Computed density, mean nearest-neighbour distance and formation energy for crystals that contain selenium

Using VASP, the density, mean nearest-neighbour distance and formation energy were calculated at the r2SCAN level for 13 crystals that contain selenium, and the values are summarised in the following table. The mean atomic mass is not a calculated quantity but follows directly from the chemical formula. Calculations of this kind do not show whether all of these crystals can be made, and some of them exist only on paper.

\begin{tabular}{lrrrr}
\hline
crystal & density (g/cm³) & mean nearest-neighbour distance (Å) & mean atomic mass (u) & formation energy (eV/atom) \\
\hline
Ge3Te2Se (I4/mmm) & 6.072 & 2.88 & 92 & -0.0233 \\
Mg2SeS (Pmmn) & 3.499 & 2.62 & 40 & -1.5607 \\
Zn3Hg5Se4S4 (Cm) & 6.778 & 2.49 & 103 & -0.4331 \\
HfSiSe4 (I4\_1/amd) & 5.913 & 2.35 & 87 & -0.8457 \\
LaTa2AlSe8 (C2) & 6.070 & 2.51 & 97 & -1.0132 \\
Zn2SeS (Pmmn) & 5.736 & 2.54 & 60 & -0.5880 \\
Sn4TeSeS2 (I-4m2) & 5.662 & 2.91 & 93 & -0.3174 \\
BaPdSe3 (P6\_3/mmc) & 6.082 & 2.72 & 96 & -1.0579 \\
Bi3AsTe5Se (Cm) & 7.045 & 2.94 & 142 & -0.2053 \\
HfSi3Se8 (C2/m) & 5.650 & 2.45 & 75 & -0.4050 \\
MgHg3Se4 (Pm) & 6.793 & 2.63 & 118 & -0.5338 \\
GeSn3Se4 (I4/mmm) & 5.944 & 2.91 & 93 & -0.3171 \\
CdCu2SnSe2S2 (Amm2) & 5.275 & 2.39 & 73 & -0.4885 \\
\hline
\end{tabular}

Broadly speaking, the density follows the mean atomic mass: where one is higher, the other is usually higher. This tendency is not without exceptions. Sn4TeSeS2 has a higher mean atomic mass than HfSiSe4 (93 u against 87 u), yet its density is lower (5.662 g/cm³ against 5.913 g/cm³).

Although its atoms are heavier, Sn4TeSeS2 is the less dense of the two because they take up more room, 27.332 Å³ per atom against 24.455 Å³ for HfSiSe4. HfSi3Se8 also departs from the trend when compared with Zn2SeS, as it combines a higher mean atomic mass (75 u versus 60 u) with a lower density (5.650 g/cm³ versus 5.736 g/cm³). Of the crystals considered, Bi3AsTe5Se has the highest density, at 7.045 g/cm³, whereas Mg2SeS, at 3.499 g/cm³, has the lowest.